Crystals that contain zinc: density, volume per atom, formation energy and minimum direct gap

Here are 8 crystals that contain zinc. For each I give the density, volume per atom, formation energy and minimum direct gap as I calculated them at the BLYP level with SIESTA 5.4.2.

| crystal | density (g/cm³) | volume per atom (Å³) | formation energy (eV/atom) | minimum direct gap (eV) |
|---|---|---|---|---|
| ZnPbSeS (R3m) | 5.64 | 28.2 | -0.714 | 1.37 |
| ZnIn4CdO8 (F-43m) | 6.21 | 14.6 | -1.525 | 0.85 |
| MgZnIn4O8 (F-43m) | 5.76 | 13.9 | -1.757 | 1.27 |
| CaZn5O6 (Cm) | 4.70 | 13.6 | -1.843 | 1.36 |
| Zn5CdO6 (Cm) | 5.47 | 13.5 | -1.513 | 0.64 |
| MgZn5O6 (Cm) | 4.84 | 12.8 | -1.827 | 1.29 |
| MgZn2O3 (P6_3mc) | 4.42 | 12.7 | -2.080 | 1.54 |
| Mg2ZnO3 (Immm) | 4.44 | 10.1 | -2.587 | 3.21 |

As far as I can see, volume per atom and density tend to rise together here. Compare ZnPbSeS with ZnIn4CdO8. The volume per atom of ZnPbSeS is 28.2 Å³, that of ZnIn4CdO8 14.6 Å³, but the density of ZnPbSeS, 5.64 g/cm³, is lower than that of ZnIn4CdO8, 6.21 g/cm³. Density is the mean atomic mass divided by the volume per atom. With the mass in u and the volume in Å³, multiplying by 1.6605 gives g/cm³.